Calculations with PBE0@PBE, performed in GPAW, provide the electron affinity, band gap and ionisation energy of the 9 sheets that contain gallium tabulated below. The geometries were not optimized with the present method. They had been relaxed with PBEsol in advance.

```
crystal      electron affinity (eV)  band gap (eV)  ionisation energy (eV)
Al4Ga2Se5S                    3.261           3.55                    6.81
Ga7InSe8                      3.193           3.52                    6.71
GaIn5Te5Se                    3.675           2.52                    6.19
Ga5In3Se8                     3.435           3.31                    6.75
GaN                           2.250           4.34                    6.59
GaIn5Te4Se2                   3.309           2.95                    6.26
GaIn3Se4                      3.579           3.17                    6.75
GaS                           3.124           4.04                    7.17
GaIn5Te6                      3.242           2.88                    6.12
```

Ordering the crystals by electron affinity shows that the band gap mostly runs the other way. Those with a larger electron affinity usually have a smaller band gap. A counterexample is provided by Ga5In3Se8 and GaIn5Te6. The former has the larger electron affinity, 3.435 eV as opposed to 3.242 eV, but the larger band gap, 3.31 eV as opposed to 2.88 eV. Among the entries, GaIn5Te5Se has the largest electron affinity, at 3.675 eV, and GaN has the smallest electron affinity, at 2.250 eV.